Worked example: density of states near the Fermi level, density and volume per atom of crystals that contain cobalt

Consider 8 crystals that contain cobalt. For each of them, density of states near the Fermi level, density and volume per atom were calculated with PBEsol, using VASP, and the results are collected in the table.

\begin{tabular}{lrrrr}
\hline
crystal & structure & DOS within 0.2 eV of the Fermi level (states/eV per atom) & density (g/cm³) & volume per atom (Å³) \\
\hline
Al3Co2Rh & P4/mmm & 0.42 & 7.01 & 11.91 \\
Ti2CoCu & Pm & 0.96 & 6.86 & 13.21 \\
AlCoNi & half-Heusler & 1.67 & 6.02 & 13.30 \\
Co2Ag3Ru & P2/m & 1.08 & 10.60 & 14.16 \\
CdCo & WC type & 1.29 & 9.56 & 14.88 \\
AlCoPt & half-Heusler & 1.30 & 9.83 & 15.82 \\
CoSn & P6/mmm & 0.72 & 9.00 & 16.39 \\
CoNi3SiPb3 & Pm & 0.50 & 10.97 & 16.74 \\
\hline
\end{tabular}

If the rows are compared pairwise, the one with the larger volume per atom usually also has the higher density. Against the tendency, CoSn combines a larger volume per atom than Co2Ag3Ru (16.39 Å³ against 14.16 Å³) with a density that is lower (9.00 g/cm³ against 10.60 g/cm³). Here density follows from two quantities, the mean atomic mass and the volume per atom. Dividing the first (in u) by the second (in Å³) and multiplying by 1.6605 yields g/cm³. At the top of the range stands CoNi3SiPb3, with a volume per atom of 16.74 Å³. At the bottom stands Al3Co2Rh, with 11.91 Å³.